Listed here are Fermi velocity and degree of spin polarisation near the Fermi level for 11 crystals that contain vanadium. They were obtained from calculations with FLEUR at the PBE level.

```json
[
  {"crystal": "HfVCN (P4/mmm)", "mean Fermi velocity (×10⁵ m/s)": 4.241, "degree of spin polarisation (%)": 7.78},
  {"crystal": "V2CO (P4/mmm)", "mean Fermi velocity (×10⁵ m/s)": 3.137, "degree of spin polarisation (%)": 12.89},
  {"crystal": "HfVP2 (Imm2)", "mean Fermi velocity (×10⁵ m/s)": 2.105, "degree of spin polarisation (%)": 22.98},
  {"crystal": "TaVGe2 (R-3m)", "mean Fermi velocity (×10⁵ m/s)": 2.266, "degree of spin polarisation (%)": 36.59},
  {"crystal": "VNi2Pb (Heusler)", "mean Fermi velocity (×10⁵ m/s)": 1.720, "degree of spin polarisation (%)": 44.76},
  {"crystal": "VMn2Si (Heusler)", "mean Fermi velocity (×10⁵ m/s)": 2.438, "degree of spin polarisation (%)": 54.62},
  {"crystal": "VPd2Pb (Heusler)", "mean Fermi velocity (×10⁵ m/s)": 2.820, "degree of spin polarisation (%)": 55.72},
  {"crystal": "VO (rock salt)", "mean Fermi velocity (×10⁵ m/s)": 3.084, "degree of spin polarisation (%)": 58.41},
  {"crystal": "VFe2Si (Heusler)", "mean Fermi velocity (×10⁵ m/s)": 1.581, "degree of spin polarisation (%)": 83.35},
  {"crystal": "VCo2Pb (Heusler)", "mean Fermi velocity (×10⁵ m/s)": 1.464, "degree of spin polarisation (%)": 89.92},
  {"crystal": "NaVSe2 (R-3m)", "mean Fermi velocity (×10⁵ m/s)": 0.870, "degree of spin polarisation (%)": 100.00}
]
```

NaVSe2 has the highest degree of spin polarisation near the Fermi level in this set (100.00 %). The lowest value is that of HfVCN (7.78 %). A higher Fermi velocity mostly goes with a lower degree of spin polarisation near the Fermi level in this set.

VO and HfVP2 do not follow this tendency. VO has the higher Fermi velocity (3.084 ×10⁵ m/s against 2.105 ×10⁵ m/s), but its degree of spin polarisation near the Fermi level (58.41 %) is higher than that of HfVP2 (22.98 %). The Fermi velocity of V2CO (3.137 ×10⁵ m/s) is close to that of VO (3.084 ×10⁵ m/s), while their degrees of spin polarisation near the Fermi level differ markedly: 12.89 % against 58.41 %.